## Crystals that contain iron: calculated degree of spin polarisation near the Fermi level and density

I ran PBE calculations in GPAW for 13 crystals that contain iron, and the table below gives the degree of spin polarisation near the Fermi level and density that came out of them. The mean atomic mass follows from the formula of each crystal and is not one of the calculated results.

```
crystal,mean atomic mass (u),degree of spin polarisation (%),density (g/cm³)
LaFePtGe2 (I-4m2),107.0,39.5,9.287
MnGaFePt (F-43m),93.9,59.6,11.614
FeCo3Ni3Pt (P4mm),75.5,66.7,10.697
HfFeCo3Ni3 (P4mm),73.4,61.5,10.035
FeCo2Pd (P4mm),70.0,61.6,9.349
KFe2As2 (I4/mmm),60.1,62.3,5.007
FeCu (I4_1/amd),59.7,54.0,8.339
Fe3Co (Cu3Au type),56.6,66.2,7.988
AlFe3 (Cu3Au type),48.6,36.9,6.587
Fe3NiN (Pm-3m),48.0,63.7,7.345
Fe2P (P4/nmm),47.6,63.1,6.918
FeNiB (Fmmm),41.8,15.8,7.745
Fe3TeO6 (R3),39.1,33.8,5.700
```

Sorting the table by mean atomic mass does not bring the degree of spin polarisation near the Fermi level into any recognisable order. Although the mean atomic mass of AlFe3 (48.6 u) is close to that of Fe3NiN (48.0 u), the two crystals are quite far apart in degree of spin polarisation near the Fermi level, with 36.9 % against 63.7 %. Among the crystals that contain cobalt, of which there are 4, the mean degree of spin polarisation near the Fermi level comes to 64.0 %. The other crystals have a mean of 47.6 %.